# Crystals that contain zirconium, calculated mean nearest-neighbour distance and formation energy

The table below lists the mean nearest-neighbour distance and formation energy of 10 crystals that contain zirconium, calculated with PBE+D3(BJ) in VASP. The mean atomic mass was not a result of the calculations. It follows from the formula.

| crystal | mean atomic mass (u) | mean nearest-neighbour distance (Å) | formation energy (eV/atom) |
|---|---|---|---|
| ZrHf3Te4Se4 (Cm) | 121.1 | 2.734 | −1.075 |
| ZrHf3TeSe7 (Cm) | 108.9 | 2.675 | −1.273 |
| LaZrBr2 (R3m) | 97.5 | 2.912 | −1.103 |
| ZrSe2 (CdI2 type) | 83.1 | 2.686 | −1.342 |
| ZrTaTeS3 (P3m1) | 82.7 | 2.570 | −1.099 |
| Zr2TiMoSe8 (P2/m) | 79.8 | 2.586 | −1.012 |
| ZrSnSe3S (P3m1) | 79.8 | 2.661 | −0.927 |
| ZrTaS4 (P-3m1) | 66.7 | 2.510 | −1.365 |
| Zr2TiSe3S3 (R3) | 62.6 | 2.508 | −1.409 |
| ZrMoS4 (Pmma) | 52.6 | 2.444 | −1.127 |

In most cases, the crystals with the larger mean nearest-neighbour distance also showed the higher mean atomic mass. An exception to this was found in ZrSnSe3S compared with ZrTaTeS3: 2.661 Å against 2.570 Å for the mean nearest-neighbour distance, which is larger for ZrSnSe3S, but 79.8 u against 82.7 u for the mean atomic mass, which is lower for ZrSnSe3S. A similar mean nearest-neighbour distance did not mean a similar mean atomic mass: ZrHf3TeSe7 had 2.675 Å and 108.9 u, ZrSnSe3S had 2.661 Å and 79.8 u.